Data for crystals of space group I-4m2: calculated band gaps

Listed here are 15 crystals of space group I-4m2 with their band gaps. These are calculated values, obtained with LDA (VWN) in FLEUR, not measurements. The crystal structures were relaxed beforehand with PBEsol, a different method from the one used for the values here. The mean atomic mass listed here follows from the formula alone and is not an output of the calculations.

```
crystal     mean atomic mass (u)  band gap (eV)
NbAl2Ir                       85           0.00
In3SbAs2                     103           0.00
ZnPb2SeS2                    104           0.00
MgZn2Se3                      65           1.44
GaIn2SbAs2                    95           0.00
Al2InP3                       44           1.45
Al2GaAs3                      58           1.10
Al3AsP2                       36           1.38
Ga4InSb5                     100           0.00
ZrTiO4                        34           2.19
Ga3SbP2                       65           0.36
GaIn2AsP2                     73           0.24
Zn2CdS3                       57           1.44
GePb                         140           0.00
ZrGeO4                        38           3.00
```

Of the crystals listed, 4 contain antimony. Their mean band gap is 0.09 eV, while that of the others is 1.11 eV. Broadly, the band gap moves against the mean atomic mass: a higher mean atomic mass mostly goes with a smaller band gap. One exception is Al2InP3. Its mean atomic mass is higher than that of Al3AsP2 (44 u against 36 u), yet its band gap is larger (1.45 eV against 1.38 eV). These results do not tell us whether every crystal here can be made. A few of them exist only on paper.